For this exercise we computed the density and mean nearest-neighbour distance of 7 crystals of space group R-3m that contain selenium with LDA, using CP2K 2026.2, and collected the results in the following table. Unlike the other columns, the mean atomic mass was not calculated but simply follows from the formula of each crystal.

| crystal | density (g/cm³) | mean nearest-neighbour distance (Å) | mean atomic mass (u) |
|---|---|---|---|
| MnCdSe2 | 6.7 | 2.684 | 81.32 |
| Bi2Se3 | 8.0 | 2.887 | 130.97 |
| SnPbSe2 | 7.6 | 2.963 | 120.96 |
| Ga2Se3 | 6.1 | 2.529 | 75.27 |
| Zn4CdTe4Se | 7.2 | 2.778 | 96.33 |
| GeSb2Te2Se2 | 6.6 | 2.876 | 104.18 |
| GeSb2Se4 | 6.5 | 2.750 | 90.29 |

There is a general tendency in the table for the mean atomic mass to increase as the mean nearest-neighbour distance increases. Not every pair follows the trend. Compare SnPbSe2 and Bi2Se3: the mean nearest-neighbour distance is 2.963 Å for SnPbSe2 and 2.887 Å for Bi2Se3, while the mean atomic mass is 120.96 u and 130.97 u, so here the mean atomic mass is lower for the crystal whose mean nearest-neighbour distance is larger. Of all the crystals here, SnPbSe2 has the largest mean nearest-neighbour distance (2.963 Å), while Ga2Se3 has the smallest (2.529 Å). With mean nearest-neighbour distances of 2.887 Å and 2.876 Å, Bi2Se3 and GeSb2Te2Se2 are practically alike in this respect, but their mean atomic masses of 130.97 u and 104.18 u are clearly apart.